This screening covered 15 crystals of space group Pm-3m. Their mean nearest-neighbour distance, elastic constant C12 and Young's modulus were computed with SevenNet-l3i5 in SevenNet and are collected in the table.

| crystal | mean nearest-neighbour distance (Å) | C12 (GPa) | Young's modulus (GPa) |
|---|---|---|---|
| CoNi3Cu8 | 2.3540 | 124.97 | 5.88 |
| Sb | 3.1086 | 25.66 | 50.87 |
| Y4PTe3 | 3.0304 | 22.99 | 62.72 |
| MgZn3Se4 | 2.7061 | 50.20 | 82.50 |
| Y4PSe3 | 2.8762 | 31.18 | 86.00 |
| MgSc3O | 2.4283 | 81.86 | 99.55 |
| MgSc3C | 2.4855 | 50.11 | 110.63 |
| YB6 | 1.8290 | 77.34 | 132.72 |
| VCo3N | 2.0081 | 179.92 | 174.70 |
| TiIn3N4 | 2.2953 | 137.11 | 202.63 |
| LaHo3N4 | 2.4998 | 98.70 | 225.55 |
| Zr3InN4 | 2.3245 | 149.07 | 255.74 |
| ZrHf3N4 | 2.2774 | 141.46 | 311.31 |
| Sc3AlN4 | 2.2194 | 128.76 | 331.61 |
| Ti3AlN4 | 2.1129 | 180.91 | 370.17 |

On the whole, the higher the elastic constant C12, the smaller the mean nearest-neighbour distance. Zr3InN4 goes against the trend when set beside YB6. Its elastic constant C12 is higher, 149.07 GPa against 77.34 GPa, while its mean nearest-neighbour distance is larger, 2.3245 Å against 1.8290 Å. The mean nearest-neighbour distance ranges from 1.8290 Å for YB6 to 3.1086 Å for Sb.